This table covers 19 crystals of space group C2. Their band gaps come from WC calculations run in GPAW. Before these calculations, all structures had been relaxed with r2SCAN. The mean atomic mass column is derived from each formula rather than computed.

```
crystal	band gap (eV)	mean atomic mass (u)
AlGaCdTe2S2	1.16	75.49
LuScSi2O7	4.63	35.28
Si4GeSnO12	3.85	27.54
ZrTiSi2Ge2	0.00	56.75
AlInCdTe2S2	1.06	81.93
SiGe2SnO8	3.04	35.00
Li4HfCO6	4.39	26.19
Hf3Si3N8	1.78	52.27
Si2SnO6	3.41	30.10
Ti5NbC2N2	0.00	38.43
Al3GaCd2S8	2.45	45.14
Mg3Zn3Al4N8	1.88	27.17
Si2GeO6	4.83	24.98
Li2TaNbO6	3.74	38.37
ZrTi5C2N2	0.00	38.26
Si3SnO8	3.64	27.58
TaNb3P4	0.00	72.95
Ge3SnO8	2.90	38.72
ZrHfTi2Si4Ge4	0.00	64.03
```

For the rest of the table the mean band gap is 0.83 eV, compared with 3.83 eV for the 9 crystals that contain oxygen. In most pairs, the crystal with the larger band gap has the lower mean atomic mass. Li2TaNbO6 and Mg3Zn3Al4N8 run against this tendency: Li2TaNbO6 has the larger band gap (3.74 eV against 1.88 eV), yet its mean atomic mass is higher, 38.37 u against 27.17 u.